Calculated Young's modulus and volume per atom of crystals that contain germanium

We calculated the Young's modulus and volume per atom of 16 crystals that contain germanium. The method was PET-OMat-S, and the program was UPET.

| crystal | Young's modulus (GPa) | volume per atom (Å³) |
|---|---|---|
| W3Si4Ge2 (C2/m) | 345 | 14.3 |
| MgCo6Si5Ge (P-6m2) | 255 | 12.1 |
| CoReGe2 (P2_1) | 191 | 14.1 |
| InFe2Co4Ge (P4/nmm) | 164 | 12.6 |
| CoGe2 (rutile) | 145 | 17.0 |
| Co3Ge (Cu3Au type) | 141 | 11.4 |
| CoPdSiGe (Pmm2) | 138 | 13.7 |
| Pd5Pt3Si4Ge4 (Pm) | 137 | 16.0 |
| Si21Ge2Sn (Cm) | 135 | 21.2 |
| Co2SiGe3 (Pn-3m) | 123 | 14.6 |
| Ge7C (Cm) | 117 | 20.5 |
| Si5GeSn2 (Amm2) | 103 | 24.3 |
| Si2GeSn (Pmm2) | 98 | 24.7 |
| ZrPtGe2 (Pmc2_1) | 98 | 18.3 |
| Si3Ge8SnPb2 (Cm) | 77 | 26.1 |
| VGaGeC (P3m1) | 68 | 15.5 |

The Young's modulus ranges from 68 GPa for VGaGeC to 345 GPa for W3Si4Ge2. The Young's modulus and the volume per atom tend to move in opposite ways. A higher Young's modulus usually comes with a smaller volume per atom. Compare W3Si4Ge2 and Co3Ge: Young's modulus 345 GPa and 141 GPa, volume per atom 14.3 Å³ and 11.4 Å³. Here the crystal with the higher Young's modulus has the larger volume per atom, against the trend.